### Computed density, Debye temperature and elastic constant C33 across crystals that contain indium

This table summarizes density, Debye temperature and elastic constant C33 of 17 crystals that contain indium, as computed at the PET-MAD-S 1.6 level with UPET.

```
crystal	structure	density (g/cm³)	elastic Debye temperature (K)	C33 (GPa)
Ga5InN6	P4/mmm	7.6	642.4	339.37
InSi2SbO8	I-4m2	5.4	641.4	473.42
ScInN2	P4/nmm	6.5	624.9	308.77
Y3Sc2InN6	P3m1	5.8	616.3	345.42
ScAl2InN4	I-4	4.5	605.9	211.91
Al2GaIn2N5	R3m	5.6	552.8	374.81
AlInS3	R3c	4.0	397.1	142.59
VInC2	R3m	5.7	391.1	221.84
GaInS3	R-3	4.6	300.0	138.89
GaIn5SbP5	P3m1	4.9	271.4	129.53
In4As2PN	R3m	5.6	259.6	139.34
GaIn4As5	I-4	5.5	248.6	80.53
Al3Ga4InSb8	R3m	5.0	243.0	95.59
In2CuSbS2	I-4m2	5.2	226.1	65.21
GaIn2Sb2N	P3m1	6.0	215.8	111.97
InCuTe2	P3m1	6.0	181.9	90.52
InAu2Sb	P-6m2	11.6	173.9	140.52
```

We find the lowest Debye temperature for InAu2Sb, 173.9 K, and the highest for Ga5InN6, 642.4 K. In general, elastic constant C33 and Debye temperature rise together in this set. Compared with GaIn4As5, InAu2Sb has a higher elastic constant C33 (140.52 GPa versus 80.53 GPa) and yet a lower Debye temperature (173.9 K versus 248.6 K). Al2GaIn2N5 and ScInN2 also deviate from this trend. Although Al2GaIn2N5 has the higher elastic constant C33 (374.81 GPa against 308.77 GPa for ScInN2), its Debye temperature is lower, at 552.8 K compared with 624.9 K. No conclusion on whether these crystals can be made follows from the calculations, and some have never been made.